Crystals of space group P-6m2 and their calculated Poisson's ratio and formation energy

We collect here the Poisson's ratio and formation energy of 16 crystals of space group P-6m2. Each value was computed with PET-OMat-S using UPET.

| crystal | Poisson's ratio | formation energy (eV/atom) |
|---|---|---|
| ZnNi4Pb | 0.4058 | 0.11 |
| MgTiHg6 | 0.3794 | 0.04 |
| ZrVC2 | 0.3503 | -0.34 |
| Cu2SnSb | 0.3460 | 0.00 |
| AlMoC2 | 0.3393 | 0.22 |
| W3MoN4 | 0.3351 | -0.26 |
| NaLaNi4Si2 | 0.3042 | -0.42 |
| Ta2WCN2 | 0.2578 | -0.66 |
| TiNb2CN2 | 0.2496 | -0.96 |
| Zr3W2N5 | 0.2414 | -1.04 |
| NbCrN2 | 0.2408 | -0.73 |
| Mn4Sb3As | 0.2353 | -0.07 |
| NbCrAlC | 0.2297 | -0.31 |
| Ta2Nb3N5 | 0.2283 | -1.17 |
| TiW2CN2 | 0.2156 | -0.81 |
| ScV2BrN2 | 0.1911 | -0.96 |

- In most cases, a higher formation energy goes with a higher Poisson's ratio.
- Mn4Sb3As runs against this tendency when compared with NaLaNi4Si2. Its formation energy is higher, with -0.07 eV/atom as opposed to -0.42 eV/atom. Its Poisson's ratio, however, is lower, with 0.2353 as opposed to 0.3042.
- The comparison of NbCrAlC with TiNb2CN2 gives a further counterexample. Although NbCrAlC has a higher formation energy than TiNb2CN2 (-0.31 eV/atom against -0.96 eV/atom), its Poisson's ratio is lower (0.2297 against 0.2496).
- AlMoC2 shows the highest formation energy in the table, with 0.22 eV/atom. Ta2Nb3N5 lies at the other end, with -1.17 eV/atom.
- Averaged over the 8 crystals that contain nitrogen, the formation energy is -0.82 eV/atom. For the rest of the table the mean is -0.10 eV/atom.

Such results say nothing about whether each crystal can actually be made. Some of the crystals have so far been described only on paper.